# Outward shift of the neighbours, maximum shift of a host atom and defect formation energy in point defects in crystals that contain mercury

The table holds the outward shift of the neighbours, maximum shift of a host atom and defect formation energy of 15 point defects in crystals that contain mercury. All values are my own calculations with PBE, run in VASP.

```
crystal,crystal structure,defect,mean outward shift of neighbours (Å),max. shift of a host atom (Å),defect formation energy (eV)
Cd4Hg2Se3S3,P3m1,"Hg-on-Cd antisite (site 2 of 4), cell of 36 atoms",0.022,0.02,0.9
Mg2Cd3Hg3Se8,P222,"Hg vacancy (site 1 of 2), cell of 31 atoms",-0.159,0.18,2.5
ZnHg2S3,P3m1,"Hg vacancy (site 1 of 2), cell of 23 atoms",-0.144,0.18,2.2
MnHgO3,cubic perovskite,"Mn vacancy, cell of 39 atoms",0.127,0.18,7.0
HgCdSe2,P3m1,"Hg vacancy, cell of 35 atoms",-0.182,0.19,2.2
MgHgS2,R3m,"Hg vacancy, cell of 27 atoms",-0.106,0.20,2.7
Zn2Cd3HgSe6,P3m1,"Zn vacancy (site 1 of 2), cell of 35 atoms",-0.004,0.27,3.0
HgCdTe2,R3m,"Te-on-Cd antisite, cell of 28 atoms",0.166,0.29,2.1
Ag5HgSbO6,P-31c,"Sb-on-Ag antisite (3-fold site), cell of 26 atoms",-0.023,0.55,-0.3
CdHgSeS,Pmm2,"Se-on-Hg antisite, cell of 32 atoms",-0.031,0.58,1.7
Hg2SeS,P3m1,"Se vacancy, cell of 35 atoms",0.537,0.58,1.9
Hg3Te2S,P3m1,"Te vacancy (site 1 of 2), cell of 23 atoms",0.579,0.72,1.7
Li2HgI4,P-42m,"Hg vacancy, cell of 27 atoms",-0.485,0.77,2.3
ZnHgTeSe,Pmm2,"Se vacancy, +0.5% biaxial strain in the (100) plane, cell of 31 atoms",-0.040,0.84,1.8
MgHgF4,Cmmm,"F vacancy (2-fold site), −0.8% biaxial strain in the (100) plane, cell of 23 atoms",0.200,0.87,3.4
```

The Te vacancy in Hg3Te2S has the largest outward shift of the neighbours in the table, 0.579 Å, and the Hg vacancy in Li2HgI4 the smallest, -0.485 Å. In this set the maximum shift of a host atom does not follow the outward shift of the neighbours in any clear way. For the 3 entries that contain tellurium, the mean outward shift of the neighbours comes to 0.235 Å, compared with -0.021 Å for all others. For the defect energies I assume neutral defects and atoms exchanged with the pure elements.